Listed below are 10 crystals with the wurtzite structure together with their bulk modulus and lattice parameter a. These values were obtained from calculations with PBE+D3 performed in GPAW.

| crystal | bulk modulus (GPa) | a (Å) |
|---|---|---|
| InN | 128.9 | 3.55 |
| ZnS | 79.2 | 3.80 |
| AlAs | 70.9 | 4.02 |
| GaAs | 66.5 | 4.04 |
| ZnTe | 48.9 | 4.30 |
| InAs | 53.0 | 4.32 |
| GaSb | 49.2 | 4.35 |
| AlSb | 53.2 | 4.36 |
| CdTe | 39.8 | 4.59 |
| InSb | 42.2 | 4.62 |

The lattice parameter a and the bulk modulus tended to move in opposite directions: where the lattice parameter a was larger, the bulk modulus was usually lower. An exception to this tendency was AlSb: its lattice parameter a was larger than that of ZnTe (4.36 Å against 4.30 Å), yet its bulk modulus was higher (53.2 GPa against 48.9 GPa). The lattice parameter a showed no steady trend down the group in the series AlSb 4.36 Å, GaSb 4.35 Å, InSb 4.62 Å.